The following table brings together 12 crystals that contain arsenic, with density and mean nearest-neighbour distance for each, as calculated with r2SCAN in the program VASP.

| crystal | structure | density (g/cm³) | mean nearest-neighbour distance (Å) |
|---|---|---|---|
| In3As2P | C2 | 5.278 | 2.5950 |
| Al4Sb3As | P-43m | 4.096 | 2.5712 |
| La2AsN | P4/nmm | 6.100 | 2.5665 |
| Cd2GeSnAsP3 | Pm | 4.847 | 2.4416 |
| Al3In3AsP5 | Cm | 3.883 | 2.4158 |
| Al5As3P2 | R3m | 3.200 | 2.4034 |
| Cu3AsSe2S2 | P-42m | 5.119 | 2.3158 |
| Al2B2AsP3 | Amm2 | 3.083 | 2.1324 |
| Co4AsC2Cl | P-6m2 | 7.131 | 2.0920 |
| Ga4AsN3 | P-43m | 5.914 | 2.0572 |
| AlGaAsN | Pm | 4.376 | 2.0327 |
| B3AsN2 | P3m1 | 4.494 | 1.6357 |

No consistent relation between the mean nearest-neighbour distance and the density emerges from these values. A mean density of 3.728 g/cm³ for the 5 crystals that contain aluminium stands against 5.555 g/cm³ for all the others. Although Cd2GeSnAsP3 and Al5As3P2 share almost the same mean nearest-neighbour distance, namely 2.4416 Å and 2.4034 Å, they differ markedly in density, with 4.847 g/cm³ and 3.200 g/cm³. The density spans a range from 3.083 g/cm³ for Al2B2AsP3 up to 7.131 g/cm³ for Co4AsC2Cl.